Ionisation energy, mean nearest-neighbour distance and surface energy in a set of films with (100) faces that contain oxygen

This brief collects calculated values of ionisation energy, mean nearest-neighbour distance and surface energy for 10 films with (100) faces that contain oxygen. All calculations were done with r2SCAN in VASP 6.6.1.

```
crystal	crystal structure	film	ionisation energy (eV)	mean nearest-neighbour distance (Å)	surface energy (J/m²)
CsAuO(100)	Cmcm	8.7 Å	3.0	2.34	0.26
Mg5ZnO6(100)	C2/m	6.3 Å	5.2	2.09	1.08
CaLaAlO4(100)	I4mm	9.3 Å	4.5	2.02	1.46
NaSbO3(100)	Pnma	5.5 Å	6.4	2.00	1.25
TaNO(100)	P2_1/c	4.9 Å	6.9	1.95	1.34
ScTaO4(100)	I-4m2	3.9 Å	7.7	1.94	0.80
Ta2ZnO6(100)	P4_2/mnm	9.5 Å	8.0	1.91	1.11
GeSnO4(100)	P-42_1m	6.9 Å	8.4	1.88	1.27
NbVBi2O8(100)	I-4m2	3.7 Å	7.6	1.86	0.41
NbSi2BiO8(100)	I-4m2	6.8 Å	6.9	1.71	0.57
```

The mean nearest-neighbour distance ranges from 1.71 Å for NbSi2BiO8(100) to 2.34 Å for CsAuO(100). On the whole, the mean nearest-neighbour distance and the ionisation energy move in opposite directions: a larger mean nearest-neighbour distance mostly goes with a lower ionisation energy. For Ta2ZnO6(100) and NbSi2BiO8(100), the relation is reversed. The mean nearest-neighbour distance of Ta2ZnO6(100) is larger (1.91 Å against 1.71 Å), but its ionisation energy is higher (8.0 eV against 6.9 eV).